# Distance to the site's neighbours and change in volume per atom across point defects in crystals that contain oxygen

Here are 7 point defects in crystals that contain oxygen, each with its distance to the site's neighbours and change in volume per atom. The numbers come from calculations with HSE06, run in the unnamed plane-wave code.

```
crystal   crystal structure                      defect  mean distance to neighbours (Å)  change in volume (%)
Ta2O5                  Cmmm                    3.33% Se                            2.566                   0.3
Sr4SnO6                R-3c  Ga-doped, cell of 44 atoms                            2.035                  -0.9
Ca2Ga2O5               Ima2   S-doped, cell of 36 atoms                            2.261                   4.8
AlAgO2               Pna2_1  Ga-doped, cell of 32 atoms                            1.838                   0.8
ZnSnO3                  R-3                    7.14% Ta                            2.001                   0.7
ZrO2                 P2_1/c  Mg-doped, cell of 24 atoms                            2.172                  -0.3
In2O3                  R-3c                    6.25% Cu                            2.053                  -1.6
```

Sorting the crystals by change in volume per atom does not sort them by distance to the site's neighbours in any recognisable way. S-doped Ca2Ga2O5 has the largest change in volume per atom in the table. The smallest belongs to In2O3 with 6.25% Cu.